### Computed Young's modulus, band gap and lattice parameter c for crystals of the CdI2 type that contain chlorine

The table reports Young's modulus, band gap and lattice parameter c for 6 crystals of the CdI2 type that contain chlorine. These values were not measured but calculated, with rVV10 in the unnamed code.

\begin{tabular}{lrrr}
\hline
crystal & Young's modulus (GPa) & band gap (eV) & c (Å) \\
\hline
VCl2 & 40.4 & 1.230 & 5.5938 \\
MgCl2 & 33.6 & 5.108 & 5.7857 \\
CoCl2 & 33.2 & 0.497 & 5.6432 \\
MnCl2 & 31.9 & 1.546 & 5.7400 \\
GeCl2 & 27.5 & 2.301 & 5.7904 \\
SnCl2 & 21.7 & 1.887 & 5.6236 \\
\hline
\end{tabular}

The largest band gap in the table is found for MgCl2 (5.108 eV), and the smallest band gap for CoCl2 (0.497 eV). In most cases, the band gap is larger where the lattice parameter c is larger. The tendency does not hold for CoCl2 and VCl2. With a lattice parameter c of 5.6432 Å, CoCl2 exceeds VCl2 (5.5938 Å), but its band gap, 0.497 eV, is smaller than that of VCl2, 1.230 eV. Despite almost equal lattice parameters c, 5.7857 Å for MgCl2 and 5.7904 Å for GeCl2, the two differ markedly in band gap: 5.108 eV against 2.301 eV.